## Crystals that contain silicon: formation energy and volume per atom

I ran r2SCAN calculations in VASP 6.6.1 for 14 crystals that contain silicon, and the table gives the resulting formation energy and volume per atom.

| crystal | structure | formation energy (eV/atom) | volume per atom (Å³) |
|---|---|---|---|
| CoNi3Si4 | R3 | −0.42 | 10.903 |
| HfSiSn2O8 | Immm | −2.54 | 11.120 |
| NbV4Si3 | I4/mcm | −0.54 | 13.587 |
| Ti5V3Si8 | Cmmm | −0.43 | 13.820 |
| ZrTi2VSi6Ge2 | C2 | −0.43 | 14.697 |
| Pt6SiGe2 | P-6 | −0.45 | 15.226 |
| ZrTiSi4 | P2/c | −0.49 | 15.341 |
| BeAg2SiS4 | P1 | −0.63 | 19.206 |
| Si5Sn | P2_1/m | 0.08 | 22.215 |
| Si4GeSn | Imm2 | 0.07 | 22.578 |
| Si7GeSn2 | R3m | 0.12 | 23.034 |
| Si5Sn3 | Pmm2 | 0.16 | 25.107 |
| Si2Ge3Sn3 | P3m1 | 0.15 | 26.465 |
| Si7Ge2Sn7 | P3m1 | 0.18 | 26.483 |

The formation energy and the volume per atom broadly rise together. Crystals with a higher formation energy mostly also have a larger volume per atom. An exception is CoNi3Si4: its formation energy (−0.42 eV/atom) is higher than that of BeAg2SiS4 (−0.63 eV/atom), yet its volume per atom (10.903 Å³) is smaller than that of BeAg2SiS4 (19.206 Å³). The largest volume per atom in the table belongs to Si7Ge2Sn7 (26.483 Å³), and the smallest to CoNi3Si4 (10.903 Å³). The 7 crystals that contain tin have a mean volume per atom of 22.429 Å³, against 14.683 Å³ for the others.

Calculations of this kind do not establish whether all of these crystals can actually be made, and some of them exist only on paper.